Below are mean nearest-neighbour distance and maximum zone-centre phonon frequency without LO shift of 13 crystals of space group P3m1. None of the values is measured. They were computed in UPET with PET-OMat-S. The mean atomic mass column needs no calculation. The formula alone fixes it.

| crystal | mean atomic mass (u) | mean nearest-neighbour distance (Å) | max. phonon at Γ, no LO shift (cm⁻¹) |
|---|---|---|---|
| BaGaGeH | 70 | 2.1752 | 1136.5 |
| B3SbAsN | 41 | 1.8816 | 943.1 |
| TaSi5SnC5 | 42 | 1.9627 | 914.3 |
| Ta2Si6Ge7C | 66 | 2.3267 | 692.0 |
| V3Al2WC2 | 52 | 2.2126 | 672.5 |
| NbMoCN | 54 | 2.2059 | 584.5 |
| CdCo2O3 | 46 | 2.0148 | 549.2 |
| LiPSO | 21 | 2.2678 | 530.5 |
| Mg2Cd2TeS3 | 62 | 2.5568 | 336.9 |
| GaSb2AsP2 | 75 | 2.5383 | 334.3 |
| MnCo6Ni5 | 59 | 2.4590 | 290.4 |
| Co5Ni4Ag | 64 | 2.4644 | 287.8 |
| InNiAu2Sn | 137 | 2.7402 | 151.7 |

The trend is negative. A larger mean nearest-neighbour distance usually comes with a lower maximum zone-centre phonon frequency without LO shift. Ta2Si6Ge7C goes against this trend. Its mean nearest-neighbour distance is larger than that of CdCo2O3, 2.3267 Å against 2.0148 Å. Yet its maximum zone-centre phonon frequency without LO shift is higher, 692.0 cm⁻¹ against 549.2 cm⁻¹. BaGaGeH and NbMoCN match closely in mean nearest-neighbour distance (2.1752 Å, 2.2059 Å). They part clearly in maximum zone-centre phonon frequency without LO shift (1136.5 cm⁻¹, 584.5 cm⁻¹).